This table gives the band gap, effective electron mass and volume per atom of 6 crystals of four elements, as obtained from vdW-DF-C09 calculations carried out in SIESTA 5.4.2.

```
crystal,structure,band gap (eV),electron mass (mₑ),volume per atom (Å³)
Ba2SrSn3O9,Cmmm,0.39,0.12,14.189
Ge2Bi2Te4S,R3m,0.41,0.20,30.011
BaMnAsCl,Cm,0.48,0.95,27.690
Mg2Zn2CdO5,Imm2,0.98,0.22,12.798
Y2GaInO6,P-3m1,1.09,0.22,14.162
MgZnGeO4,Imma,1.78,0.26,10.389
```

Looking down the table, one sees that the band gap mostly runs opposite to the volume per atom: crystals with a larger volume per atom usually have a smaller band gap. Ge2Bi2Te4S is an exception to this trend: its volume per atom is larger than that of Ba2SrSn3O9 (30.011 Å³ against 14.189 Å³), yet its band gap is larger (0.41 eV against 0.39 eV). Among the crystals in the table, MgZnGeO4 has the largest band gap (1.78 eV) and Ba2SrSn3O9 has the smallest band gap (0.39 eV).